Crystals of space group P3m1: minimum direct gap and mean nearest-neighbour distance

We used SIESTA 5.4.2 with LDA to calculate the minimum direct gap and mean nearest-neighbour distance of 11 crystals of space group P3m1. The table shows what came out. The mean atomic mass in the table is not a calculated result, since it follows directly from the formula.

<table>
<tr><th>crystal</th><th>minimum direct gap (eV)</th><th>mean nearest-neighbour distance (Å)</th><th>mean atomic mass (u)</th></tr>
<tr><td>GaB2N3</td><td>2.351</td><td>1.6170</td><td>22.2</td></tr>
<tr><td>Si5Ge</td><td>1.383</td><td>2.3509</td><td>35.5</td></tr>
<tr><td>Mg2TeS</td><td>1.426</td><td>2.5407</td><td>52.1</td></tr>
<tr><td>GaB2As3</td><td>0.558</td><td>2.1200</td><td>52.7</td></tr>
<tr><td>AlIn3N4</td><td>0.422</td><td>2.0426</td><td>53.4</td></tr>
<tr><td>Mg3HgSe2S2</td><td>1.233</td><td>2.4931</td><td>61.9</td></tr>
<tr><td>Zn5Hg3SeS7</td><td>0.346</td><td>2.3603</td><td>77.0</td></tr>
<tr><td>HfSnSe2S2</td><td>1.244</td><td>2.5940</td><td>86.5</td></tr>
<tr><td>Mo2Te2SeS</td><td>1.053</td><td>2.5547</td><td>93.0</td></tr>
<tr><td>MgHgSe2</td><td>0.390</td><td>2.5954</td><td>95.7</td></tr>
<tr><td>W3MoTe2Se6</td><td>1.194</td><td>2.5665</td><td>114.7</td></tr>
</table>

The mean nearest-neighbour distance ranges from 1.6170 Å for GaB2N3 up to 2.5954 Å for MgHgSe2. When we compare the mean atomic mass with the mean nearest-neighbour distance, we see that a higher mean atomic mass usually comes with a larger mean nearest-neighbour distance. One case that goes against this is AlIn3N4 compared with Si5Ge. With a mean atomic mass of 53.4 u against 35.5 u, AlIn3N4 has the higher mean atomic mass, but its mean nearest-neighbour distance of 2.0426 Å is smaller than the 2.3509 Å of Si5Ge. The same thing happens with Zn5Hg3SeS7 and Mg2TeS. Even though Zn5Hg3SeS7 has the higher mean atomic mass, at 77.0 u versus 52.1 u, its mean nearest-neighbour distance is smaller: 2.3603 Å for Zn5Hg3SeS7 and 2.5407 Å for Mg2TeS.